Exercise: bulk modulus, mean nearest-neighbour distance, density and density of states near the Fermi level across crystals that contain nitrogen

Using VASP 6.6.1 with PBE, bulk modulus, mean nearest-neighbour distance, density and density of states near the Fermi level were computed for 13 crystals that contain nitrogen, and these values make up the table below.

```
crystal	structure	bulk modulus (GPa)	mean nearest-neighbour distance (Å)	density (g/cm³)	DOS within 0.2 eV of the Fermi level (states/eV per atom)
ZrMoN2	P-3m1	279	2.2299	8.0	0.3
Ta2WCN2	Amm2	313	2.0717	14.1	0.1
Ti3GaN4	Pm-3m	246	2.1374	5.7	0.4
NbCr2MoN2	P4mm	290	2.0473	8.1	0.4
TaW2CN2	Amm2	365	2.2068	15.3	0.3
ZnCd3N	Pm-3m	60	2.5099	6.9	0.5
TcN	NiAs type	350	2.1526	9.6	0.7
ScTi3N4	Pm-3m	255	2.1555	5.1	0.4
TaMoN2	P-3m1	336	2.2079	12.0	0.4
In3SbAsN	P3m1	50	2.4745	5.7	0.2
TaNbN2	Pmm2	326	2.2279	11.5	0.1
ZrN	WC type	223	2.3266	7.0	0.8
Ta2Nb2CN3	P4/mmm	319	2.2156	11.5	0.5
```

Reading down the column, TaW2CN2 has the highest bulk modulus, 365 GPa, and In3SbAsN the lowest, 50 GPa. Density and bulk modulus tend to move together here, a higher density mostly coming with a higher bulk modulus. Ta2WCN2 runs against this trend. Its density is higher than that of TcN (14.1 g/cm³ against 9.6 g/cm³), yet its bulk modulus is lower (313 GPa against 350 GPa). The 5 crystals that contain tantalum have a mean bulk modulus of 332 GPa. The others average 219 GPa.

Keep in mind that some of these crystals exist only on paper, and calculations like these do not tell us whether all of them can be made.